This table collects 15 point defects in crystals that contain oxygen together with their defect formation energy and outward shift of the neighbours. The values come from calculations with PBEsol, run in VASP.

| crystal | crystal structure | defect | defect formation energy (eV) | mean outward shift of neighbours (Å) |
|---|---|---|---|---|
| MgZn5O6 | P3m1 | O vacancy (site 2 of 6), cell of 35 atoms | 3.9 | -0.22 |
| MgAl2O4 | Imma | Mg-on-Al antisite (4-fold site), cell of 28 atoms | 3.6 | 0.12 |
| ScAl2BiO6 | R3 | Bi vacancy, cell of 39 atoms | 5.2 | 0.09 |
| CaHfO2F2 | R3m | F vacancy (7-fold site), cell of 23 atoms | 6.5 | -0.22 |
| Al4Bi2O9 | Pbam | O vacancy (site 1 of 4), cell of 29 atoms | 4.8 | 0.07 |
| YV2InO8 | I-4 | V vacancy (site 1 of 2), cell of 23 atoms | 15.3 | 0.33 |
| Sc4CCl4O | – | Sc vacancy (next to 1 C, 3 Cl and 2 O), sheet, cell of 19 atoms | 2.9 | 0.04 |
| MgNi4O8 | R-3m | Ni vacancy (site 2 of 2), cell of 25 atoms | 4.3 | 0.06 |
| ZrSiO4 | I4_1/amd | Si vacancy, cell of 35 atoms | 15.3 | 0.04 |
| LaAlO3 | Imma | La vacancy, cell of 39 atoms | 12.5 | 0.09 |
| MgZn4O5 | R3m | Zn vacancy (site 4 of 4), cell of 29 atoms | 5.5 | 0.22 |
| LaYNb2O8 | C2 | O vacancy (site 2 of 4), cell of 23 atoms | 5.8 | 0.03 |
| ZnCdO2 | P-4m2 | Zn-on-Cd antisite, −2.4% biaxial strain in the (001) plane, cell of 32 atoms | -0.9 | -0.18 |
| W3MoO12 | P4 | O vacancy (site 3 of 6), cell of 31 atoms | 2.7 | 0.53 |
| PbTiO3 | P4mm | Ti-on-Pb antisite, cell of 30 atoms | -1.4 | -0.05 |

The defect formation energy does not follow the outward shift of the neighbours in any clear way for these crystals.